**Crystals that contain phosphorus: density of states near the Fermi level and net spin moment per atom**

Here you will find 13 crystals that contain phosphorus, each with its density of states near the Fermi level and net spin moment per atom. None of these values are measured. They come from PBEsol calculations run in Quantum ESPRESSO 7.5.

```
crystal,DOS within 0.2 eV of the Fermi level (states/eV per atom),net moment per atom (μB)
Fe2P (P-62m),1.099,0.966
Ni2PCl (P3m1),0.922,0.120
Mn2P (P-62m),0.871,1.148
GaFe2P (P2_1),0.804,0.502
BaMn2P2 (I4/mmm),0.646,0.545
Mn3Ni2AgP3 (Amm2),0.637,0.713
MnFeP2 (Pmn2_1),0.626,0.227
Mn3Ru3AsP2 (P-6),0.617,1.269
MnCoP (P-62m),0.594,0.987
Mn3P4 (Immm),0.582,0.561
Cs2TiPCl (P-6m2),0.550,0.379
Mn3Cu3Sb2P (P3m1),0.495,1.426
FeP (Pnma),0.292,0.000
```

The largest net spin moment per atom here is that of Mn3Cu3Sb2P, 1.426 μB, and the smallest is that of FeP, 0.000 μB. We see no clear connection between the net spin moment per atom and the density of states near the Fermi level of these crystals. The 8 crystals that contain manganese have a mean net spin moment per atom of 0.859 μB. The others have a mean of 0.393 μB.

Whether all of these crystals can be made is not something these calculations show. A few of them exist only on paper.